Computed values of volume per atom and density in crystals of space group Pmm2 that contain boron

The workflow computed volume per atom and density for 15 crystals of space group Pmm2 that contain boron. It used PBE as the method and VASP as the program. The results are collected in the following table. The chemical formula alone gives the mean atomic mass. It is listed for reference, not as a calculated result.

```
crystal   mean atomic mass (u)  volume per atom (Å³)  density (g/cm³)
Tm3BF                   107.32                 24.55              7.3
AlBSb3P2                 66.43                 22.57              4.9
B4Sb3As                  60.43                 17.25              5.8
InB3As4                  55.87                 17.04              5.4
ReB3                     54.66                  8.49             10.7
GaB3As4                  50.23                 16.08              5.2
Al3BAs4                  48.93                 20.99              3.9
Na3PdB                   37.24                 23.72              2.6
B4SbP3                   32.24                 13.20              4.1
ZrAl3B3N                 27.33                 10.84              4.2
Al3BP4                   26.96                 18.37              2.4
Ti2B3                    25.63                  9.99              4.3
B4AsN3                   20.02                  7.70              4.3
Al3BN2                   19.96                 10.66              3.1
B                        10.81                  7.91              2.3
```

Sorting by density gives a rough picture of the mean atomic mass. Crystals with a higher density mostly also have a higher mean atomic mass. The tendency does not hold for every pair. For B4AsN3, the density is higher than for Na3PdB (4.3 g/cm³ and 2.6 g/cm³), but the mean atomic mass is lower (20.02 u and 37.24 u).

Density is mean atomic mass over volume per atom. Na3PdB has the heavier atoms, so its lower density comes from its volume. Each atom of Na3PdB occupies 23.72 Å³ on average, and each atom of B4AsN3 occupies 7.70 Å³. For ReB3, the density is 10.7 g/cm³. No other crystal in the table reaches this value. At the other end, B has the lowest density, 2.3 g/cm³.